Set: 8 crystals that contain calcium. Quantities: volume per atom, formation energy and net spin moment per atom. Source: PBE calculations in VASP 6.6.1. Mean atomic mass comes from the formula, not from the calculations.

```
crystal,structure,mean atomic mass (u),volume per atom (Å³),formation energy (eV/atom),net moment per atom (μB)
Ca2Cr15Ga2,R-3m,52.6,13.81,0.353,0.0
Ca3Al4Ni8,P6_3mc,46.5,15.49,-0.407,0.0
CaMnPb,Imm2,100.7,25.56,-0.072,0.0
Ca5CdCo2,I4/mcm,53.8,28.10,0.000,0.3
Ba2Ca3Al6Fe3,R3m,51.7,23.21,-0.056,0.4
SrCa2CrBi3,Cmce,121.0,34.04,-0.474,0.4
Ca3Fe6NiB2,R-3m,44.6,14.14,-0.018,1.0
Ca2Mn5Co12,R-3m,55.9,12.70,0.116,1.1
```

In most cases, where the volume per atom is larger, the formation energy is lower. Compare Ca5CdCo2 and Ca3Al4Ni8. Ca5CdCo2 has the larger volume per atom, 28.10 Å³ against 15.49 Å³. Its formation energy, 0.000 eV/atom, is still higher than the -0.407 eV/atom of Ca3Al4Ni8. The volume per atom spans from 12.70 Å³ for Ca2Mn5Co12 to 34.04 Å³ for SrCa2CrBi3.